This file holds elastic constant C12, elastic constant C33 and mean nearest-neighbour distance for 9 crystals of three elements. The values come from SevenNet-l3i5 calculations run in SevenNet 0.13.0.

```
crystal           C12 (GPa)  C33 (GPa)  mean nearest-neighbour distance (Å)
Al3Ga2N5 (R3m)        114.9        389                                 1.91
AlNi4Si (P-6m2)       215.9        294                                 2.34
Sc5AlN6 (P31m)        145.3        204                                 2.06
MgRuN2 (R3m)          153.7        173                                 1.93
Zn4SeS3 (P3m1)         51.2        119                                 2.38
MgZnSe2 (R-3m)         65.0        116                                 2.71
LuTeF (R-3m)           50.2        111                                 2.67
RbIn6Ni4 (P-6m2)       46.4         85                                 2.69
CdSiAs2 (I-42d)        50.0         67                                 2.47
```

Among these crystals, the mean nearest-neighbour distance of MgZnSe2 is largest, at 2.71 Å. The mean nearest-neighbour distance of Al3Ga2N5 is smallest, at 1.91 Å. As a rule of thumb, a higher elastic constant C33 comes with a smaller mean nearest-neighbour distance in this table. Some crystals do not follow it. One exception is MgZnSe2. It has a higher elastic constant C33 than CdSiAs2 (116 GPa against 67 GPa), but its mean nearest-neighbour distance is larger (2.71 Å against 2.47 Å).